### Calculated elastic constant C44, density and elastic constant C11 of crystals that contain tungsten

This table contains calculated elastic constant C44, density and elastic constant C11 for 15 crystals that contain tungsten. Method: MACE-MPA-0. Code: MACE. The column of mean atomic mass is obtained directly from the composition.

```
crystal,C44 (GPa),mean atomic mass (u),density (g/cm³),C11 (GPa)
Ta7W (Im-3m),41.00,181.31,16.801,295
Ta2CoW (Heusler),82.14,151.17,15.998,368
Ta3Ru5W2 (P4/mmm),61.35,141.59,15.072,414
W2N (P-31m),125.17,127.23,16.842,378
Co2RhW (P4/mmm),191.78,101.15,13.237,441
WN (WC type),190.24,98.92,16.698,802
WSiGe (I4mm),140.43,94.85,10.927,388
Al5PtW2 (P4/mmm),69.81,87.21,9.588,219
Cu5W (R-3c),42.46,83.60,11.004,279
WMoN2 (P-3m1),211.16,76.95,12.835,727
Ti3W2Si3 (P6_3/mcm),73.96,74.44,8.088,388
TiWSi4 (P4/nmm),134.12,57.34,6.985,295
WMoB4 (P-3m1),165.06,53.84,9.609,607
V3WC4 (Pm-3m),131.61,48.09,8.492,699
NbAl10W (P312),80.03,45.55,4.904,238
```

Crystals with a higher elastic constant C44 tend to have a higher elastic constant C11. A deviation: TiWSi4 has elastic constant C44 134.12 GPa and elastic constant C11 295 GPa, while Ta3Ru5W2 has elastic constant C44 61.35 GPa and elastic constant C11 414 GPa. Although the elastic constant C44 of TiWSi4 is higher, its elastic constant C11 is lower. Pair with matching elastic constant C44 but differing elastic constant C11: TiWSi4 (134.12 GPa, 295 GPa) and V3WC4 (131.61 GPa, 699 GPa).